## On the bulk modulus and mean nearest-neighbour distance of crystals that contain zirconium

For 11 crystals that contain zirconium, the bulk modulus and mean nearest-neighbour distance were computed with UPET using PET-OMat-S. The values are collected in the table below.

| crystal | bulk modulus (GPa) | mean nearest-neighbour distance (Å) |
|---|---|---|
| ZrSiGe2 (P3m1) | 76.6 | 2.49 |
| Zr4AsP7 (Pm) | 119.0 | 2.62 |
| Zr4Hf3N7 (C2/m) | 243.0 | 2.26 |
| ZrTi3Si2Ge2 (Pm) | 133.2 | 2.56 |
| Zr2Ti2CN3 (R3m) | 244.9 | 2.20 |
| Zr2CrB2 (P4/mbm) | 170.8 | 2.24 |
| ZrHf5N8 (R-3m) | 207.0 | 2.12 |
| YZr2Al3Ni3 (Ima2) | 113.9 | 2.58 |
| Zr4Co4Bi3Sb (P-43m) | 116.8 | 2.67 |
| ZrGeO4 (Pmn2_1) | 196.8 | 1.97 |
| ZrHf2C2N (P2/m) | 236.2 | 2.30 |

- A larger mean nearest-neighbour distance generally goes along with a lower bulk modulus in this table.
- Counter to this trend, the mean nearest-neighbour distance of Zr4AsP7 (2.62 Å) is larger than that of ZrSiGe2 (2.49 Å), and yet the bulk modulus of Zr4AsP7 (119.0 GPa) is higher than that of ZrSiGe2 (76.6 GPa).
- Within this set, Zr4Co4Bi3Sb shows the largest mean nearest-neighbour distance and ZrGeO4 the smallest.